## Minimum direct gap, volume per atom and density of crystals of two elements

Calculations with r2SCAN+rVV10 in VASP 6.6.1 gave the minimum direct gap, volume per atom and density of the 14 crystals of two elements listed here. Mean atomic masses were taken from the formulas and did not come from the calculations.

| crystal | structure | minimum direct gap (eV) | volume per atom (Å³) | density (g/cm³) | mean atomic mass (u) |
|---|---|---|---|---|---|
| HS | P4_12_12 | 3.99 | 15.73 | 1.75 | 16.53 |
| SiC | P6_3/mmc | 1.37 | 14.78 | 2.25 | 20.05 |
| SiO2 | P6_422 | 6.37 | 13.61 | 2.44 | 20.03 |
| GeS2 | Ibam | 2.26 | 25.48 | 2.97 | 45.58 |
| LiBr | I4/mmm | 5.50 | 23.93 | 3.01 | 43.42 |
| GeS | P3m1 | 2.09 | 23.57 | 3.69 | 52.34 |
| InCl | I4/mmm | 1.88 | 32.84 | 3.80 | 75.13 |
| RuO4 | C2/c | 2.61 | 14.13 | 3.88 | 33.01 |
| MoO3 | Cmcm | 1.21 | 12.22 | 4.89 | 35.99 |
| PbBr2 | CdI2 type | 2.88 | 35.23 | 5.77 | 122.34 |
| ZrO2 | P2_1/c | 4.19 | 11.70 | 5.83 | 41.07 |
| B2Te5 | I4/m | 1.22 | 26.51 | 5.90 | 94.23 |
| SnTe | Pnma | 0.75 | 32.37 | 6.32 | 123.16 |
| Bi2O3 | Fd-3m | 2.84 | 17.30 | 8.94 | 93.19 |

- The calculated volume per atom was largest for PbBr2 (35.23 Å³) and smallest for ZrO2 (11.70 Å³).
- As a tendency, the mean atomic mass was higher for crystals with a larger volume per atom.
- HS and ZrO2 did not follow this tendency. HS had the larger volume per atom of the two (15.73 Å³ against 11.70 Å³), but its mean atomic mass of 16.53 u was lower than the 41.07 u of ZrO2.
- Although InCl and SnTe were nearly matched in volume per atom (32.84 Å³ against 32.37 Å³), the mean atomic mass came out at 75.13 u for InCl and 123.16 u for SnTe.
- Of the entries, 5 contain oxygen. Their mean volume per atom was 13.79 Å³, compared with 25.60 Å³ for the others.